Mean nearest-neighbour distance and density across crystals of space group P-3m1, calculated values

The mean nearest-neighbour distance and density of 19 crystals of space group P-3m1 are tabulated below. I obtained them from calculations with PET-OMAD-S, carried out in UPET. Mean atomic mass is fixed by the formula, so it is not a result of these calculations.

```
crystal       mean atomic mass (u)  mean nearest-neighbour distance (Å)  density (g/cm³)
ZrTa2N3                         83                                 2.19           12.623
ZrMoN2                          54                                 2.20            8.246
HfTiNbN3                        60                                 2.16            9.607
InCu2Au                        110                                 2.67           11.605
Y2O3                            45                                 2.26            5.667
PdRu                           104                                 2.66           12.381
YNbBe2Si2                       43                                 2.36            4.855
TiAg                            78                                 2.82            7.763
YNbBe2Ge2                       58                                 2.39            6.289
TiNbPb2Se6                     103                                 2.67            7.115
Ba3Nb2ZnO9                      54                                 2.16            6.584
Ba2TiVS6                        57                                 2.56            4.408
Ge3Te2Se                        92                                 2.87            6.302
CsAu3Se2                       147                                 2.65            8.181
Ag2Au3Pt4Sn3                   162                                 2.75           15.500
YAlInN3                         45                                 2.24            6.456
Zr2TiN3                         45                                 2.20            6.877
BaCaRe2H18                      26                                 1.77            4.818
CsRe2BiO8                       70                                 1.94            5.253
```

Sorting the table by mean atomic mass puts most crystals in a similar order by density, so a higher mean atomic mass usually means a higher density. One exception is Ge3Te2Se: its mean atomic mass is higher than that of ZrMoN2 (92 u against 54 u), yet its density is lower (6.302 g/cm³ against 8.246 g/cm³). The atoms of Ge3Te2Se are heavier than those of ZrMoN2, yet Ge3Te2Se is less dense. Each atom takes up more room (24.24 Å³ against 10.83 Å³), and that explains it.